**Maximum zone-centre phonon frequency without LO shift and formation energy of crystals that contain tellurium**

The maximum zone-centre phonon frequency without LO shift and formation energy of 8 crystals that contain tellurium are tabulated below. I obtained them from calculations with revPBE+D3(BJ), carried out in CP2K 2026.2.

```
crystal             max. phonon at Γ, no LO shift (cm⁻¹)  formation energy (eV/atom)
Cd5TeSe4 (I-4m2)                                  199.22                      -0.457
CdPbTeSe (P3m1)                                   176.36                      -0.239
Cd2HgTe2Se (I-4m2)                                175.65                      -0.348
Hg5TeSe4 (I-4m2)                                  170.32                      -0.096
Hg4Te3Se (P-43m)                                  157.30                      -0.049
Ba2Ag2TeC (P-6m2)                                 209.87                       0.069
CdHgTeSe (P3m1)                                   166.79                      -0.223
As2Te2S (R3m)                                     238.10                      -0.074
```

As2Te2S has the highest maximum zone-centre phonon frequency without LO shift in the table, at 238.10 cm⁻¹, and Hg4Te3Se the lowest maximum zone-centre phonon frequency without LO shift, at 157.30 cm⁻¹. Within this table, the formation energy does not follow the maximum zone-centre phonon frequency without LO shift in either direction. Mean maximum zone-centre phonon frequency without LO shift: 167.51 cm⁻¹ for the 4 crystals that contain mercury, 205.89 cm⁻¹ for the others.